The following table gathers 10 point defects in crystals that contain cadmium, together with their maximum shift of a host atom and gap between filled and empty levels as calculated at the PBEsol level in Quantum ESPRESSO.

| crystal | crystal structure | defect | max. shift of a host atom (Å) | gap between filled and empty levels (eV) |
|---|---|---|---|---|
| ZnCdSn2O6 | R3 | Cd-on-Zn antisite, cell of 40 atoms | 0.2 | 1.272 |
| Mg2CdO3 | I4/mmm | O vacancy (next to 4 Cd and 2 Mg), cell of 29 atoms | 0.2 | 1.516 |
| ZnCd3Te4 | Amm2 | Zn vacancy, cell of 31 atoms | 0.2 | 0.000 |
| Ga2Cd3O6 | R3m | O vacancy (site 2 of 6), cell of 32 atoms | 0.3 | 0.546 |
| MgZn2Cd3O6 | P3m1 | O vacancy (site 3 of 6), cell of 35 atoms | 0.3 | 0.034 |
| Cd5HgTeSe5 | P3m1 | Cd vacancy (site 1 of 5), cell of 35 atoms | 0.4 | 0.000 |
| Zn3CdSeS3 | P3m1 | O interstitial, cell of 33 atoms | 0.7 | 0.721 |
| Cd3Se2S | Cm | S vacancy (site 2 of 2), cell of 23 atoms | 0.8 | 1.096 |
| Cd2SeS | P3m1 | S vacancy, cell of 35 atoms | 0.9 | 1.295 |
| CdZnS2 | R3m | Cd interstitial, cell of 29 atoms | 2.8 | 0.698 |

Averaged over the 4 crystals that contain sulfur, the maximum shift of a host atom comes to 1.3 Å, compared with 0.3 Å for the rest of the table. A plot of the maximum shift of a host atom against the gap between filled and empty levels would show the points scattered without a clear trend.